This report covers 12 crystals that contain iodine. Their Debye temperature, bulk modulus, shear modulus and effective hole mass were obtained from PBEsol calculations carried out in VASP and are given in the following table.

| crystal | structure | elastic Debye temperature (K) | bulk modulus (GPa) | shear modulus (GPa) | hole mass (mₑ) |
|---|---|---|---|---|---|
| K4H3I | Pm-3m | 216.99 | 13.1 | 8.10 | 3.94 |
| Cs2TeICl5 | I4mm | 127.81 | 10.5 | 5.91 | 1.58 |
| KTlI2 | P-3m1 | 103.05 | 14.7 | 5.65 | 1.10 |
| Rb4IF3 | Pm-3m | 168.88 | 16.7 | 8.88 | 1.02 |
| KNaI2 | R-3m | 144.03 | 14.5 | 7.37 | 0.89 |
| PbIF | P4/nmm | 143.02 | 20.7 | 12.33 | 0.85 |
| Cs4I3Br | Im-3m | 123.45 | 13.3 | 8.13 | 0.80 |
| Li6IBrCl4 | Cmmm | 314.92 | 29.8 | 18.49 | 0.78 |
| Cs2IF | P4/mbm | 116.67 | 12.7 | 6.21 | 0.73 |
| RbLi3I4 | Pm-3m | 157.10 | 17.0 | 8.84 | 0.72 |
| CaI2 | Pnnm | 140.01 | 18.5 | 8.44 | 0.63 |
| Cu2ICl | P-4m2 | 188.72 | 53.0 | 13.45 | 0.51 |

The values of bulk modulus are bounded by those of Cu2ICl and Cs2TeICl5, at 53.0 GPa and 10.5 GPa respectively. In general, the higher the bulk modulus, the higher the shear modulus, with some exceptions. The comparison of KTlI2 with K4H3I runs against this tendency. Although the bulk modulus of KTlI2 is higher, at 14.7 GPa compared with 13.1 GPa, its shear modulus of 5.65 GPa is lower than the 8.10 GPa of K4H3I.